## How crystals of space group R-3m compare in density of states near the Fermi level and mean nearest-neighbour distance

For 16 crystals of space group R-3m, we calculated the density of states near the Fermi level and mean nearest-neighbour distance. The calculations used PBEsol and were carried out in GPAW 26.7.0. No calculation was needed for the mean atomic mass. The chemical formula fixes it.

```
crystal     DOS within 0.2 eV of the Fermi level (states/eV per atom)  mean atomic mass (u)  mean nearest-neighbour distance (Å)
Y2NiRu3                                                         0.723                    90                                2.743
SnP3                                                            0.236                    53                                2.343
CuPd                                                            0.482                    85                                2.621
TiWSi2                                                          0.575                    72                                2.500
Ni3O2                                                           0.868                    42                                1.771
K4CuP2                                                          0.554                    40                                2.804
ZnAlGa                                                          0.330                    54                                2.568
V2CoRuSi2                                                       0.970                    53                                2.388
YNb                                                             1.247                    91                                3.155
MgAg                                                            0.317                    66                                2.883
BSb                                                             0.067                    66                                2.000
KLi6Sc                                                          0.951                    16                                3.011
AlRe3                                                           0.740                   146                                2.636
PtRu                                                            1.392                   148                                2.712
Sr2TlCdHg4                                                      0.434                   162                                3.175
AgW3                                                            0.577                   165                                2.662
```

Knowing the density of states near the Fermi level of a crystal here says little about its mean nearest-neighbour distance.